# Change in volume per atom and distance to the site's neighbours of point defects in crystals that contain antimony

This table covers 8 point defects in crystals that contain antimony. The columns give change in volume per atom and distance to the site's neighbours, calculated with PBEsol in VASP.

```
crystal    crystal structure                                                defect  change in volume (%)  mean distance to neighbours (Å)
Sb                      C2/m  6.25% Ge, +0.75% biaxial strain in the (11-20) plane                  −1.9                            3.017
Al4SbAs2P                 Pm                                              12.5% Ge                   0.0                            2.439
Al2GaSb3                P3m1                            Si-doped, cell of 36 atoms                   0.2                            2.636
InSb                   I-4m2       25% Sn, −0.8% biaxial strain in the (001) plane                   0.6                            3.060
Ga2In5Sb7                R3m                                              4.76% Te                   0.8                            2.913
Na3Sb               P6_3/mmc                            Sn-doped, cell of 24 atoms                   1.1                            3.313
CoSb3                   Im-3                            Ru-doped, cell of 32 atoms                   1.3                            2.572
MgCuSb          half-Heusler                            Zn-doped, cell of 24 atoms                   1.9                            2.754
```

Zn-doped MgCuSb has the largest change in volume per atom in the table, 1.9 %. The smallest change in volume per atom belongs to Sb with 6.25% Ge, with −1.9 %. In this table, the distance to the site's neighbours does not follow the change in volume per atom in any clear way.